For 15 nickel-doped crystals that contain oxygen, distance to the site's neighbours, change in volume per atom and gap between filled and empty levels were computed with the unnamed plane-wave code at the PBEsol level and are collected below.

| crystal | crystal structure | defect | mean distance to neighbours (Å) | change in volume (%) | gap between filled and empty levels (eV) |
|---|---|---|---|---|---|
| Mg2ZnCd3O6 | Cm | Ni-doped, cell of 24 atoms | 1.9371 | −3.22 | 0.00 |
| BaSrTi2O6 | R3m | Ni-doped, cell of 40 atoms | 1.9194 | −1.82 | 0.29 |
| ZrO2 | P4_2/nmc | Ni-doped, cell of 24 atoms | 1.8718 | −1.53 | 0.00 |
| LiNbO3 | R-3 | Ni-doped, cell of 40 atoms | 2.1157 | −0.85 | 0.00 |
| MgZn4O5 | C2/m | Ni-doped, cell of 30 atoms | 2.1075 | −0.57 | 0.93 |
| GaInO3 | P6_3/mmc | Ni-doped, cell of 40 atoms | 1.9087 | −0.46 | 0.00 |
| MgO | rock salt | Ni-doped, cell of 54 atoms | 2.1109 | −0.26 | 1.77 |
| Ga4CdO7 | C2/c | Ni-doped, cell of 24 atoms | 1.8482 | −0.23 | 0.66 |
| ZnO | zinc blende | Ni-doped, cell of 54 atoms | 1.9403 | −0.12 | 0.00 |
| Ga2O3 | C2/m | Ni-doped, cell of 30 atoms | 1.8494 | −0.08 | 0.67 |
| MgAl2O4 | Cmcm | Ni-doped, cell of 70 atoms | 1.9614 | 0.13 | 0.62 |
| ZnAl2O4 | spinel | Ni-doped, cell of 56 atoms | 1.9588 | 0.14 | 0.00 |
| LaAlO3 | R-3c | Ni-doped, cell of 70 atoms | 1.9304 | 0.22 | 0.00 |
| GeO2 | P4_12_12 | Ni-doped, cell of 24 atoms | 1.7891 | 0.24 | 0.42 |
| Li2O | Pnma | Ni-doped, cell of 48 atoms | 2.1465 | 0.86 | 0.71 |

We find the smallest change in volume per atom for Ni-doped Mg2ZnCd3O6, −3.22 %, and the largest for Ni-doped Li2O, 0.86 %. We see no systematic dependence of change in volume per atom on gap between filled and empty levels here.